### The c-axis Drude plasma energy, elastic constant C44 and c-axis thermal expansion coefficient at 300 K of crystals of the WC type

The table below lists the c-axis Drude plasma energy, elastic constant C44 and c-axis thermal expansion coefficient at 300 K of 11 crystals of the WC type, which I calculated with PBEsol in VASP.

```
crystal,c-axis Drude plasma energy (eV),C44 (GPa),c-axis thermal expansion coefficient at 300 K (×10⁻⁶/K)
MoC,3.96,274,3.5
VN,1.67,297,3.6
MoP,6.12,184,5.0
WP,6.69,191,5.1
RuMo,6.59,124,5.6
NbC,5.20,46,6.3
YTe,3.39,62,10.7
AlAg,6.88,34,11.7
CuPt,5.13,51,13.6
LiIr,0.51,27,18.7
LiPd,3.48,23,19.6
```

Where the elastic constant C44 is higher, the c-axis thermal expansion coefficient at 300 K is mostly smaller. Compare VN and MoC. The elastic constant C44 is 297 GPa for VN and 274 GPa for MoC, the c-axis thermal expansion coefficient at 300 K 3.6 ×10⁻⁶/K and 3.5 ×10⁻⁶/K. Here the crystal with the higher elastic constant C44 has the larger c-axis thermal expansion coefficient at 300 K, contrary to the trend. Of the crystals in the table, VN has the highest elastic constant C44 (297 GPa) and LiPd the lowest (23 GPa).